**Table of maximum shift of a host atom and outward shift of the neighbours for palladium vacancies**

Below are 14 palladium vacancies. For each, the table gives maximum shift of a host atom and outward shift of the neighbours as calculated with PBE in VASP 6.6.1.

| crystal | crystal structure | defect | max. shift of a host atom (Å) | mean outward shift of neighbours (Å) |
|---|---|---|---|---|
| Ti2PdIrSi4 | Pm | Pd vacancy, cell of 31 atoms | 0.54 | -0.184 |
| Co2PdPt | Cmmm | Pd vacancy, cell of 31 atoms | 0.08 | -0.060 |
| PdRuSi4 | R-3m | Pd vacancy, cell of 23 atoms | 0.53 | -0.058 |
| Al3Pd4Si | R3 | Pd vacancy (next to 5 Al, 6 Pd and 2 Si), cell of 31 atoms | 0.12 | -0.049 |
| PdIr2 | I4/mmm | Pd vacancy, cell of 26 atoms | 0.12 | -0.044 |
| Pd | fcc | Pd vacancy, cell of 26 atoms | 0.04 | -0.042 |
| ZnPd3 | P6_3/mmc | Pd vacancy, cell of 23 atoms | 0.13 | -0.042 |
| Pd3Sn | Cu3Au type | Pd vacancy, cell of 31 atoms | 0.04 | -0.035 |
| Pd2Pt | P-3m1 | Pd vacancy (next to 6 Pd and 6 Pt), cell of 23 atoms | 0.06 | -0.029 |
| CdPd5Se | P4/mmm | Pd vacancy (12-fold site), cell of 27 atoms | 0.07 | -0.018 |
| PdTe2 | Pa-3 | Pd vacancy, cell of 23 atoms | 0.07 | -0.003 |
| PdSe2 | Pa-3 | Pd vacancy, cell of 23 atoms | 0.07 | 0.041 |
| Sr2PdO3 | Immm | Pd vacancy, +3.6% biaxial strain in the (001) plane, cell of 29 atoms | 0.23 | 0.192 |
| Ag2PdO2 | Immm | Pd vacancy, cell of 34 atoms | 0.34 | 0.320 |

In this table, maximum shift of a host atom and outward shift of the neighbours show no clear relation. The outward shift of the neighbours of the Pd vacancy in Ag2PdO2 is 0.320 Å, the largest here. The outward shift of the neighbours of the Pd vacancy in Ti2PdIrSi4 is -0.184 Å, the smallest here.